Calculations with PBE in VASP 6.6.1 gave the formation energy and volume per atom of 12 crystals of space group Immm that contain germanium. The table shows the results. The mean atomic mass is not a calculated result. It follows from the formula. Measured volumes are usually slightly smaller than those from PBE. Densities from PBE are thus slightly too low.

| crystal | mean atomic mass (u) | formation energy (eV/atom) | volume per atom (Å³) |
|---|---|---|---|
| Lu3Fe4Ge4 | 94.4 | −0.49 | 16.6 |
| Sc5Ni4Si4Ge2 | 47.8 | −0.82 | 15.7 |
| Ge2SnS3 | 60.0 | −0.26 | 21.7 |
| Tm3Mn4Ge4 | 92.5 | −0.46 | 17.6 |
| Lu2Mn2SiGe3 | 88.2 | −0.38 | 17.8 |
| Ca2Mn2SiGe3 | 54.5 | −0.28 | 19.7 |
| TiRu2GeO8 | 37.6 | −1.59 | 10.6 |
| Er3Cr4Ge4 | 90.9 | −0.40 | 18.4 |
| Sc3Co4Ge4 | 60.1 | −0.62 | 15.0 |
| ZrSiGe2S8 | 43.4 | −0.37 | 20.5 |
| Nb3Fe3Si5Ge | 54.9 | −0.54 | 13.5 |
| Hf3Ni4Si2Ge2 | 88.3 | −0.78 | 14.5 |

The formation energy is highest for Ge2SnS3, at −0.26 eV/atom. It is lowest for TiRu2GeO8, at −1.59 eV/atom. There is a trend between the volume per atom and the formation energy. Crystals with a larger volume per atom mostly show a higher formation energy. Sc5Ni4Si4Ge2 and Nb3Fe3Si5Ge go against this trend. Sc5Ni4Si4Ge2 has the larger volume per atom of the two, 15.7 Å³ against 13.5 Å³. Yet its formation energy is lower: −0.82 eV/atom against −0.54 eV/atom.